**Electron affinity, ionisation energy and minimum direct gap for a set of films with (11-20) faces**

The table lists the electron affinity, ionisation energy and minimum direct gap of 14 films with (11-20) faces, calculated with PBEsol in GPAW. All structures were relaxed with LDA before these calculations.

| crystal | crystal structure | film | electron affinity (eV) | ionisation energy (eV) | minimum direct gap (eV) |
|---|---|---|---|---|---|
| CsICl2(11-20) | R-3m | 9.0 Å | 3.592 | 5.63 | 2.2 |
| Na2YSbF8(11-20) | – | 8 Å, Sb at the surface | 1.740 | 6.48 | 4.7 |
| NaYF4(11-20) | – | 8 Å, Y at the surface | 1.224 | 7.38 | 6.2 |
| LiGaO2(11-20) | R-3m | 4.3 Å | 3.339 | 5.45 | 2.2 |
| GaAlP2(11-20) | P3m1 | 7.6 Å | 3.960 | 5.72 | 1.8 |
| LiZnSb(11-20) | P6_3mc | 4.3 Å | 3.341 | 4.29 | 1.0 |
| InCuPI(11-20) | R3m | 10.3 Å | 3.823 | 4.72 | 0.9 |
| GaInSb2(11-20) | R3m | 8.9 Å | 3.760 | 4.49 | 1.0 |
| Al2GaP3(11-20) | P3m1 | 9.6 Å | 4.610 | 5.51 | 1.1 |
| BiSb(11-20) | R3m | 6.6 Å | 4.147 | 4.37 | 0.3 |
| GaInAsN(11-20) | R3m | 7.1 Å | 4.235 | 4.46 | 0.5 |
| Na2YScF8(11-20) | – | 8 Å, Sc at the surface | 1.616 | 8.15 | 6.6 |
| HfSiC2(11-20) | P3m1 | 10.0 Å | 2.454 | 3.80 | 1.4 |
| GaInN2(11-20) | P3m1 | 6.6 Å | 4.514 | 5.51 | 1.0 |

As a rule, though with exceptions, the crystals with a larger electron affinity have a smaller minimum direct gap. The tendency does not hold for GaAlP2(11-20) and LiZnSb(11-20). The electron affinity of GaAlP2(11-20) is larger, 3.960 eV against 3.341 eV, but its minimum direct gap, 1.8 eV, is larger than that of LiZnSb(11-20), 1.0 eV. The mean electron affinity is 1.527 eV among the 3 crystals that contain sodium and 3.798 eV among the others.